**Survey of volume per atom and density in crystals of space group I4/mcm**

Calculations with PBE in VASP gave the volume per atom and density of the 9 crystals of space group I4/mcm shown below. Unlike the other columns, the mean atomic mass requires no calculation, only the formula.

```
crystal,mean atomic mass (u),volume per atom (Å³),density (g/cm³)
Pt2W,191.3,16.9,18.8
LuHfO2,96.4,15.2,10.6
MoTe2,117.0,22.6,8.6
InHgSe2,118.3,27.2,7.2
AlIn2,85.5,24.2,5.9
KSiSe3,60.8,24.8,4.1
Si,28.1,18.3,2.6
Be2S,16.7,11.2,2.5
Mg4S,25.9,45.7,0.9
```

Crystals with a higher density tend to have a higher mean atomic mass as well. The trend does not hold for LuHfO2 against InHgSe2. Although LuHfO2 has a higher density, 10.6 g/cm³ compared with 7.2 g/cm³, its mean atomic mass of 96.4 u is lower than the 118.3 u of InHgSe2.

The lower density of InHgSe2 follows from the room its atoms occupy, 27.2 Å³ per atom against 15.2 Å³ for LuHfO2. This outweighs their greater mass, since density is mean atomic mass divided by volume per atom. The density ranges from 0.9 g/cm³ for Mg4S to 18.8 g/cm³ for Pt2W.